### Poisson's ratio, elastic constant C44 and phonon-limited hole mobility at 300 K across a set of crystals with the zinc-blende structure

Using r2SCAN in VASP, Poisson's ratio, elastic constant C44 and phonon-limited hole mobility at 300 K were calculated for 9 crystals with the zinc-blende structure, and the table gives the results. The mobility also draws on other calculations: HSE06 bands from VASP, and GGA electron–phonon couplings from Quantum ESPRESSO.

```
crystal  Poisson's ratio  C44 (GPa)  hole mobility at 300 K (cm²/(V s))
AlP                0.260         67                                 103
CdTe               0.343         20                                  87
SiC                0.154        263                                 175
BeS                0.210         86                                 137
CdS                0.373         26                                  29
ZnS                0.307         50                                  44
GaP                0.236         75                                 246
MgTe               0.338         19                                  31
InP                0.280         47                                 165
```

A tendency is clear: where the Poisson's ratio is higher, the phonon-limited hole mobility at 300 K is mostly lower. CdTe runs against this: its Poisson's ratio is higher than that of ZnS (0.343 against 0.307), yet its phonon-limited hole mobility at 300 K, 87 cm²/(V s), is higher than the 44 cm²/(V s) of ZnS. The phonon-limited hole mobility at 300 K is highest for GaP (246 cm²/(V s)) and lowest for CdS (29 cm²/(V s)).